**Crystals that contain boron: Poisson's ratio and estimated Vickers hardness**

Here are the calculated Poisson's ratio and estimated Vickers hardness of 7 crystals that contain boron. Method: PBEsol, run in Quantum ESPRESSO.

| crystal | structure | Poisson's ratio | estimated Vickers hardness (GPa) |
|---|---|---|---|
| GaB3N4 | P-43m | 0.20 | 35.9 |
| AlBN2 | Cm | 0.24 | 24.9 |
| B3AsP2 | Pmm2 | 0.14 | 22.6 |
| GaB2P3 | P3m1 | 0.22 | 12.7 |
| Ga2BP3 | P3m1 | 0.23 | 9.8 |
| AlGaBP3 | P3m1 | 0.25 | 9.1 |
| In2BP3 | I-4m2 | 0.30 | 6.1 |

In Poisson's ratio, B3AsP2 sits at the bottom with 0.14. In2BP3 sits at the top with 0.30. A higher Poisson's ratio tends to go with a lower estimated Vickers hardness. AlBN2 is an exception. Its Poisson's ratio is higher than that of GaB2P3 (0.24 against 0.22), but its estimated Vickers hardness is higher (24.9 GPa against 12.7 GPa).